The table below lists the lattice parameter c and transverse speed of sound of 9 crystals of space group C2/m that contain oxygen. All values were calculated with PBEsol using Quantum ESPRESSO 7.5.

```
crystal,c (Å),transverse speed of sound (km/s)
Al2O3,5.64,5.334
Sc2Si2O7,4.70,4.628
NaLi2Co3O6,5.09,4.226
Y2Si2O7,4.74,3.832
Na2LiRh3O6,5.28,3.263
AlCu3Rh2O6,5.91,2.908
Ba2LaNbO6,6.14,2.584
InCu3Rh2O6,5.97,2.412
YIn2Cu3O6,6.05,2.378
```

The transverse speed of sound of Al2O3, 5.334 km/s, is the highest in the table, while that of YIn2Cu3O6, 2.378 km/s, is the lowest. The transverse speed of sound and the lattice parameter c tend to move in opposite directions: where the transverse speed of sound is higher, the lattice parameter c is mostly smaller. An exception is Al2O3. Its transverse speed of sound (5.334 km/s) is higher than that of Y2Si2O7 (3.832 km/s), while its lattice parameter c (5.64 Å) is larger than that of Y2Si2O7 (4.74 Å). Among the crystals, 3 contain copper. Their mean transverse speed of sound is 2.566 km/s, against 3.978 km/s for the other crystals.

Calculations of this kind do not tell us whether all of these crystals can actually be made, and some of them exist only on paper.